For 7 crystals of three elements, we calculated the minimum optical phonon frequency and volume per atom with r2SCAN+rVV10 as implemented in VASP.

| crystal | min. optical phonon at Γ (cm⁻¹) | volume per atom (Å³) |
|---|---|---|
| PtMoTe4 (P-6m2) | 24.17 | 26.0 |
| W3Te5Se (Cm) | 33.84 | 25.3 |
| Ga2TeSe (P-3m1) | 30.78 | 27.5 |
| CdSn3O4 (P4mm) | 16.04 | 17.2 |
| Ge2Sb2Te5 (P-3m1) | 34.70 | 30.1 |
| AlGeTe3 (P-31m) | 54.32 | 29.9 |
| TiSnSe4 (P3m1) | 19.87 | 24.6 |

The volume per atom is largest for Ge2Sb2Te5 and smallest for CdSn3O4. In most cases, the crystals with the larger volume per atom also have the higher minimum optical phonon frequency.

PtMoTe4 and W3Te5Se run against this tendency. PtMoTe4 has the larger volume per atom of the two (26.0 Å³ against 25.3 Å³), yet its minimum optical phonon frequency is lower (24.17 cm⁻¹ against 33.84 cm⁻¹). A similar volume per atom does not guarantee a similar minimum optical phonon frequency. Ge2Sb2Te5 and AlGeTe3 have a volume per atom of 30.1 Å³ and 29.9 Å³ but a minimum optical phonon frequency of 34.70 cm⁻¹ and 54.32 cm⁻¹.